**Table of transverse speed of sound, minimum optical phonon frequency and product of resistivity and mean free path for crystals of the Cu3Au type**

Using Quantum ESPRESSO at the PBEsol level, the transverse speed of sound, minimum optical phonon frequency and product of resistivity and mean free path were obtained for 9 crystals of the Cu3Au type. They are listed below.

| crystal | transverse speed of sound (km/s) | min. optical phonon at Γ (cm⁻¹) | resistivity × mean free path (×10⁻¹⁶ Ω m²) |
|---|---|---|---|
| Ni3Ge | 3.2 | 173 | 25.2 |
| LaPd3 | 2.2 | 104 | 18.7 |
| LiAu3 | 1.5 | 93 | 13.2 |
| ScAl3 | 4.9 | 241 | 13.1 |
| Cu3Au | 2.1 | 127 | 9.5 |
| HfIr3 | 2.9 | 135 | 7.7 |
| AgMo3 | 3.0 | 156 | 7.4 |
| TiRh3 | 3.6 | 172 | 7.0 |
| NiMo3 | 2.9 | 191 | 5.9 |

ScAl3 has the highest minimum optical phonon frequency in the table (241 cm⁻¹) and LiAu3 the lowest (93 cm⁻¹). The minimum optical phonon frequency and the transverse speed of sound tend to rise together. NiMo3 and TiRh3 go against this: NiMo3 has the higher minimum optical phonon frequency (191 cm⁻¹ against 172 cm⁻¹), yet its transverse speed of sound is lower (2.9 km/s against 3.6 km/s).